# Table of minimum direct gaps, crystals that contain titanium

The table gives minimum direct gaps of 14 crystals that contain titanium. These are calculated values, obtained with HSE06 in VASP. Before these calculations, the structures were relaxed with r2SCAN. Mean atomic mass comes from the chemical formula, not from the calculations.

```
crystal     structure  minimum direct gap (eV)  mean atomic mass (u)
TiCu2HgTe4      I-42m                     0.95                110.74
Cs2TiCl6        Fm-3m                     3.63                 58.49
Ba2ZrTiO6        Pmm2                     4.27                 50.97
Cs2TiF6         P-3m1                     7.12                 47.52
ZrTiSn2O6      P4/mmm                     2.50                 47.25
ZrTiSn2O6        P4mm                     3.18                 47.25
BaTiO3           I4/m                     4.01                 46.64
CaLa2TiO6         R-3                     4.94                 46.18
Ba2TiSiO6       Fm-3m                     3.69                 44.66
ZrHfTiGeO8        I-4                     5.15                 43.18
TiGeO4           Pmmm                     3.11                 30.75
Ti2N2O             Cc                     2.47                 27.95
TiSi2GeO8          Pm                     3.00                 25.39
TiAlCN           P3m1                     1.63                 25.22
```

In this table the minimum direct gap and the mean atomic mass show no clear relation.